## Crystals that contain germanium: mean nearest-neighbour distance and formation energy

Calculations with TPSS, run in VASP, provide the mean nearest-neighbour distance and formation energy of the 9 crystals that contain germanium in the table below. The calculations do not produce the mean atomic mass. It follows from the formula.

| crystal | mean atomic mass (u) | mean nearest-neighbour distance (Å) | formation energy (eV/atom) |
|---|---|---|---|
| Ge3C5 (Cm) | 35 | 1.79 | 0.7074 |
| ZnGeO3 (R3c) | 37 | 1.92 | -1.5544 |
| ScTaGe2O6 (Fm-3m) | 47 | 2.15 | -2.0338 |
| SiGe3 (P-3m1) | 61 | 2.43 | 0.0262 |
| Ru2SiGe3 (P3m1) | 75 | 2.46 | 0.1365 |
| Ge3Sn (P-3m1) | 84 | 2.53 | 0.0471 |
| TiTaSi2Ge2 (F222) | 72 | 2.57 | -0.4626 |
| Al3Ge (P6_3/mmc) | 38 | 2.85 | 0.0936 |
| K2GeSnSb2 (P3m1) | 86 | 3.07 | -0.3076 |

The mean nearest-neighbour distance ranges from 1.79 Å for Ge3C5 to 3.07 Å for K2GeSnSb2. The mean atomic mass and the mean nearest-neighbour distance tend to rise together: a higher mean atomic mass usually comes with a larger mean nearest-neighbour distance. Ru2SiGe3 runs against this tendency: its mean atomic mass is higher than that of Al3Ge (75 u against 38 u), yet its mean nearest-neighbour distance is smaller (2.46 Å against 2.85 Å). The results do not tell us whether each of these crystals can be made. Some are known only on paper.